The table lists the density and lattice parameter a of 9 crystals of space group F-43m that contain thallium, calculated with r2SCAN in the unnamed code. These results do not establish that every crystal listed can be synthesised. Some are known only as calculated structures.

<table>
<tr><th>crystal</th><th>density (g/cm³)</th><th>a (Å)</th></tr>
<tr><td>MgTiTlAg</td><td>8.3</td><td>6.74</td></tr>
<tr><td>MgScTlAg</td><td>7.7</td><td>6.90</td></tr>
<tr><td>Mg2AlTl</td><td>5.2</td><td>7.10</td></tr>
<tr><td>MgZrTlAg</td><td>8.6</td><td>6.92</td></tr>
<tr><td>Mg2TlCd</td><td>6.5</td><td>7.21</td></tr>
<tr><td>Mg2GaTl</td><td>5.9</td><td>7.12</td></tr>
<tr><td>MgHfTlAg</td><td>10.5</td><td>6.89</td></tr>
<tr><td>Mg2ZnTl</td><td>6.2</td><td>6.99</td></tr>
<tr><td>Mg2InTl</td><td>6.1</td><td>7.35</td></tr>
</table>

The largest lattice parameter a belongs to Mg2InTl (7.35 Å), the smallest to MgTiTlAg (6.74 Å). Crystals with a larger lattice parameter a mostly have a lower density. Mg2TlCd departs from this tendency: its lattice parameter a is larger than that of Mg2AlTl (7.21 Å against 7.10 Å), yet its density is higher (6.5 g/cm³ against 5.2 g/cm³). In the series MgTiTlAg 6.74 Å, MgZrTlAg 6.92 Å, MgHfTlAg 6.89 Å, one element moves down its group, and the lattice parameter a rises at some steps and falls at others.